The table below lists the electron affinity and effective hole mass of 9 sheets that contain sulfur, all calculated with r2SCAN+D3(BJ) in VASP.

```
crystal            form  electron affinity (eV)  hole mass (mₑ)
HfS2       single layer                   5.042            0.27
HfPt2S6    single layer                   4.665            2.19
ZrHfTiS6   single layer                   5.475            0.24
Hf2Se3S    single layer                   4.996            0.21
GaInSeS    single layer                   4.060            0.66
Hf2TiS6    single layer                   5.598            0.24
ZrHf2TiS8      2 layers                   5.612            0.25
InSbS          4 layers                   3.838            6.62
ZrHfS4         2 layers                   5.247            0.28
```

- The largest electron affinity in the table belongs to ZrHf2TiS8, at 5.612 eV, and the smallest electron affinity to InSbS, at 3.838 eV.
- In most rows, electron affinity and effective hole mass pull in opposite directions: a larger electron affinity usually comes with a smaller effective hole mass.
- One pair that goes against it is ZrHf2TiS8 and Hf2Se3S. Although ZrHf2TiS8 has the larger electron affinity, 5.612 eV compared with 4.996 eV, its effective hole mass of 0.25 mₑ is larger than the 0.21 mₑ of Hf2Se3S.
- A mean electron affinity of 5.562 eV for the 3 crystals that contain titanium stands against 4.641 eV for all the others.